The following table contains calculated values of basal-plane product of resistivity and mean free path, Debye temperature and c-axis Drude plasma energy for 10 crystals of three elements. The calculations were carried out in the unnamed plane-wave code with PBEsol.

| crystal | basal-plane product of resistivity and mean free path (×10⁻¹⁶ Ω m²) | elastic Debye temperature (K) | c-axis Drude plasma energy (eV) |
|---|---|---|---|
| AlNi2Cu (P4/mmm) | 24.044 | 510.9 | 4.79 |
| CoRuSi2 (P4/mmm) | 9.806 | 500.2 | 3.51 |
| CuPdSn2 (P-3m1) | 9.372 | 248.6 | 6.24 |
| AlNiRu (P3m1) | 13.534 | 485.7 | 3.57 |
| RuMoGe (P-6m2) | 12.673 | 429.4 | 4.65 |
| CaCuO2 (P4/mmm) | 12.271 | 560.6 | 0.61 |
| WMoC (R3m) | 7.287 | 473.6 | 5.31 |
| TiTaW2 (P4/mmm) | 4.796 | 276.1 | 8.22 |
| NiAgRu2 (I4/mmm) | 5.062 | 376.4 | 4.44 |
| Ta3MoN2 (P3m1) | 9.399 | 405.8 | 5.22 |

The highest Debye temperature in the table is found for CaCuO2 (560.6 K), and the lowest Debye temperature for CuPdSn2 (248.6 K). A higher c-axis Drude plasma energy mostly goes with a lower Debye temperature in this table, but not in every case. The trend does not hold everywhere. Compared with NiAgRu2, WMoC has a higher c-axis Drude plasma energy (5.31 eV against 4.44 eV), but its Debye temperature is higher (473.6 K against 376.4 K). A further exception is found for AlNi2Cu and AlNiRu. The higher c-axis Drude plasma energy is held by AlNi2Cu (4.79 eV against 3.57 eV), yet its Debye temperature is higher: 510.9 K compared with 485.7 K for AlNiRu.